## Calculated minimum direct gaps of crystals that contain carbon

The values below are minimum direct gaps of 9 crystals that contain carbon, computed with revPBE as implemented in FLEUR MaX-R8.1. A prior relaxation with PBE provided the crystal structures for these calculations. Unlike the other columns, the mean atomic mass comes directly from the formula, not from the calculations.

| crystal | minimum direct gap (eV) | mean atomic mass (u) |
|---|---|---|
| TaGaC2 (P6_3mc) | 1.2 | 68.7 |
| HfSiC2 (R3m) | 1.3 | 57.6 |
| NbGaC2 (P6_3mc) | 1.0 | 46.7 |
| VGaC2 (P6_3mc) | 0.8 | 36.2 |
| TiSiC2 (P6_3mc) | 1.0 | 25.0 |
| TiSiC2 (P3m1) | 1.4 | 25.0 |
| SiC (P6_3mc) | 3.1 | 20.0 |
| SiC (P3m1) | 2.9 | 20.0 |
| SiC (zinc blende) | 4.5 | 20.0 |

In this table, the minimum direct gap tends to fall as the mean atomic mass rises. The tendency does not hold for TaGaC2 and VGaC2. With 68.7 u against 36.2 u, TaGaC2 leads in mean atomic mass, while its minimum direct gap of 1.2 eV is larger than the 0.8 eV of VGaC2.

Another counterexample is found in HfSiC2 and TiSiC2 (P6_3mc). With 57.6 u, HfSiC2 has a higher mean atomic mass than TiSiC2 (P6_3mc) with 25.0 u, while its minimum direct gap (1.3 eV) is larger than that of TiSiC2 (P6_3mc) (1.0 eV). The minimum direct gap ranges from 0.8 eV for VGaC2 to 4.5 eV for SiC (zinc blende).